# Computed longitudinal speed of sound, Grüneisen parameter and lattice parameter a for crystals of the Cu3Au type

Below are longitudinal speed of sound, Grüneisen parameter and lattice parameter a for 8 crystals of the Cu3Au type. All numbers come from our own PET-OMAD-S calculations in UPET.

| crystal | longitudinal speed of sound (km/s) | Grüneisen parameter at 300 K | a (Å) |
|---|---|---|---|
| IrRu3 | 6.499 | 2.51 | 3.782 |
| Cu3Rh | 5.006 | 2.33 | 3.629 |
| Au3Pt | 3.355 | 2.94 | 4.031 |
| Pd3Ru | 5.379 | 2.73 | 3.843 |
| TiAl3 | 7.122 | 1.30 | 3.949 |
| Au3Rh | 3.563 | 2.92 | 3.999 |
| Ag3Rh | 4.148 | 2.56 | 3.983 |
| TiZn3 | 4.723 | 1.86 | 3.854 |

The table shows the longitudinal speed of sound mostly running against the Grüneisen parameter: larger Grüneisen parameter, lower longitudinal speed of sound. IrRu3 and TiZn3 do not fit the tendency. With the larger Grüneisen parameter (2.51 against 1.86), IrRu3 still has the higher longitudinal speed of sound (6.499 km/s against 4.723 km/s). Among these crystals, TiAl3 shows the highest longitudinal speed of sound (7.122 km/s), while Au3Pt shows the lowest (3.355 km/s). Down one group of the periodic table the longitudinal speed of sound decreases step by step: Cu3Rh 5.006 km/s, Ag3Rh 4.148 km/s, Au3Rh 3.563 km/s. Mean longitudinal speed of sound: 4.239 km/s for the 3 crystals that contain rhodium, 5.416 km/s for all others.